## Density and volume per atom of crystals that contain gadolinium

The table below lists the density and volume per atom of 7 crystals that contain gadolinium, calculated with r2SCAN in the unnamed plane-wave code. The mean atomic mass column needs no calculation, since it is fixed by the formula of each crystal.

```
crystal,mean atomic mass (u),density (g/cm³),volume per atom (Å³)
GdN (CsCl type),85.63,10.336,13.76
GdCu2 (Imma),94.78,8.767,17.95
GdN (I4mm),85.63,9.249,15.37
GdN (P4mm),85.63,10.336,13.76
GdO (P4mm),86.62,10.714,13.43
GdMn (CsCl type),106.09,7.323,24.06
GdAg (CsCl type),132.56,9.031,24.37
```

The density ranges from 7.323 g/cm³ for GdMn to 10.714 g/cm³ for GdO. Crystals with a larger volume per atom tend to have a lower density, though not without exceptions.

The trend has exceptions. GdAg has a larger volume per atom than GdCu2 (24.37 Å³ against 17.95 Å³), yet its density, 9.031 g/cm³, is higher than that of GdCu2, 8.767 g/cm³. For GdAg the mean atomic mass is 132.56 u, while for GdCu2 it is 94.78 u. This difference is why GdAg is the denser crystal, even though its volume per atom is larger. Although the volume per atom of GdMn (24.06 Å³) is close to that of GdAg (24.37 Å³), their density differs clearly, at 7.323 g/cm³ and 9.031 g/cm³. If we split the table into crystals that contain nitrogen and those that do not, the 3 in the first group have a mean density of 9.974 g/cm³ and the rest a mean of 8.959 g/cm³.